The following entries cover 12 crystals of space group R3m. Their effective electron mass and effective hole mass are calculated values, obtained with mBJ in VASP 6.6.1. Structural relaxation had been carried out earlier with PBEsol. The column of mean atomic mass is fixed by the formula of each crystal and is not a computed result.

```
crystal    electron mass (mₑ)  mean atomic mass (u)  hole mass (mₑ)
CdPb3Se3S                 0.2                   125           0.287
ScAgTe2                   0.6                   102           0.302
ScAgSe2                   0.8                    78           0.453
ScAgS2                    0.8                    54           0.641
MgZn4SeS4                 0.3                    49           0.583
Al5As2P3                  0.4                    38           0.432
Si4Ge                     0.3                    37           0.237
ZrSiC2                    0.5                    36           0.737
MgAlInO4                  0.4                    33           3.024
GaAlN2                    0.3                    31           0.703
Mg3AlGaO6                 0.5                    24           6.475
SiC                       0.5                    20           0.619
```

There is a general tendency for the mean atomic mass to be lower in crystals with a larger effective hole mass. Compared with Si4Ge, ScAgSe2 has the larger effective hole mass (0.453 mₑ against 0.237 mₑ) and yet the higher mean atomic mass (78 u against 37 u).